For 11 films that contain phosphorus, I calculated the density of states near the Fermi level and net spin moment per atom with r2SCAN, using VASP 6.6.1. The values are collected below. Before these calculations, the structures were relaxed with a different method, PBEsol.

| crystal | crystal structure | film | DOS within 0.2 eV of the Fermi level (states/eV per atom) | net moment per atom (μB) |
|---|---|---|---|---|
| CaCo2P2(100) | I4/mmm | 7.6 Å | 0.48 | 0.00 |
| SrCo2P2(101) | I4/mmm | 7.1 Å | 0.48 | 0.00 |
| LaCo2P2(101) | I4/mmm | 3.5 Å | 0.75 | 0.32 |
| Cs2TiPCl(11-20) | P-6m2 | 8.5 Å | 0.20 | 0.40 |
| MnP(001) | Pnma | 11.6 Å | 0.59 | 0.95 |
| NbMnP(010) | Pnma | 5.4 Å | 0.72 | 0.97 |
| BaFe2AsP(100) | I4mm | 3.8 Å | 0.37 | 1.00 |
| Fe3NiP2(100) | Pmn2_1 | 3.5 Å | 0.82 | 1.31 |
| CaMn2P2(11-20) | P-3m1 | 3.7 Å | 0.54 | 1.40 |
| SrMn2P2(11-20) | P-3m1 | 3.8 Å | 0.57 | 1.43 |
| GdP(001) | – | 8 Å, Gd at the surface | 0.05 | 3.50 |

Within this table, knowing the density of states near the Fermi level of a crystal tells one little about its net spin moment per atom. A mean net spin moment per atom of 0.11 μB is found for the 3 crystals that contain cobalt, compared with 1.37 μB for the remainder.